### Computed densities of states near the Fermi level for crystals of space group Cmmm that contain oxygen

We calculated the densities of states near the Fermi level of 17 crystals of space group Cmmm that contain oxygen. The calculations used PW91 and were run in GPAW 26.7.0. Before these calculations, the structures had been relaxed with PBEsol. The mean atomic mass comes from the formula, not from the calculations.

```
crystal	DOS within 0.2 eV of the Fermi level (states/eV per atom)	mean atomic mass (u)
NbCrO4	0.175	35
TaRuO4	0.621	58
TiWO4	0.596	49
VAlSe2O2	0.598	45
TaSO	0.481	76
TaAlSe2O2	0.173	66
PtWO4	0.394	74
MnCrO4	0.317	28
WSO	0.377	77
VMnO4	0.474	28
MnWO4	0.338	50
VRuO4	0.579	36
PtIrO4	0.664	75
AlSbSe2O2	0.355	56
NbRuO4	0.661	43
NbSO	0.506	47
NbAlSe2O2	0.394	52
```

The density of states near the Fermi level does not follow the mean atomic mass in any clear way here.